**Table of mean nearest-neighbour distance, layer spacing and density of states near the Fermi level for sheets that contain nickel**

For 9 sheets that contain nickel, I calculated the mean nearest-neighbour distance, layer spacing and density of states near the Fermi level with rev-vdW-DF2 in VASP 6.6.1, and the results are in the table below.

| crystal | form | mean nearest-neighbour distance (Å) | layer spacing (Å) | DOS within 0.2 eV of the Fermi level (states/eV per atom) |
|---|---|---|---|---|
| NiSO | turned 180°, O over Ni | 2.05 | 4.6309 | 0.414 |
| Ni2SeS | 3 layers | 2.24 | 4.8598 | 1.204 |
| MnNiSe2 | 4 layers | 2.36 | 6.2374 | 0.525 |
| Ni2P2Te3S3 | 2 layers | 2.24 | 6.3578 | 0.412 |
| MnNiTe2 | 3 layers | 2.56 | 6.8917 | 0.491 |
| NiSBr | 2 layers | 2.30 | 7.7308 | 0.634 |
| Ni2SbTe2 | 2 layers | 2.58 | 7.9283 | 0.524 |
| NiSb2Te4 | 2 layers | 2.86 | 13.4069 | 0.675 |
| TiCdNiTe4 | 2 layers | 2.74 | 13.8681 | 0.780 |

TiCdNiTe4 has the largest layer spacing in the table, at 13.8681 Å, and NiSO the smallest, at 4.6309 Å. Broadly speaking, a crystal with a larger mean nearest-neighbour distance also has a larger layer spacing, but the pattern is not strict. MnNiSe2 and Ni2P2Te3S3 go the other way. The mean nearest-neighbour distance is 2.36 Å for MnNiSe2 and 2.24 Å for Ni2P2Te3S3, so larger for MnNiSe2, but the layer spacing of MnNiSe2 is smaller, 6.2374 Å against 6.3578 Å. Averaged over the 5 crystals that contain tellurium, the layer spacing comes to 9.6906 Å. For the rest it is 5.8647 Å.